Table of minimum optical phonon frequency and Poisson's ratio, calculated with PBE in GPAW 26.7.0, covering 7 crystals that contain selenium.

```
crystal,structure,min. optical phonon at Γ (cm⁻¹),Poisson's ratio
Ge2SeS,R-3m,-103.9,0.20
Zn2HgTeSe2,P3m1,27.3,0.31
In2SeS,Pmn2_1,36.2,0.18
CdPbSe2,R-3m,47.7,0.32
Zn4TeSe3,P-43m,63.8,0.29
MgCdSeS,Pmm2,64.7,0.35
Mg3Se2S,I-4m2,72.5,0.34
```

Most crystals with a higher minimum optical phonon frequency have a higher Poisson's ratio too, but the trend is not strict. Against the trend, In2SeS has a Poisson's ratio of 0.18, lower than the 0.20 of Ge2SeS, even though its minimum optical phonon frequency of 36.2 cm⁻¹ is higher than the -103.9 cm⁻¹ of Ge2SeS. Where the table shows a negative frequency, read it as imaginary. It indicates that the structure is unstable in this form.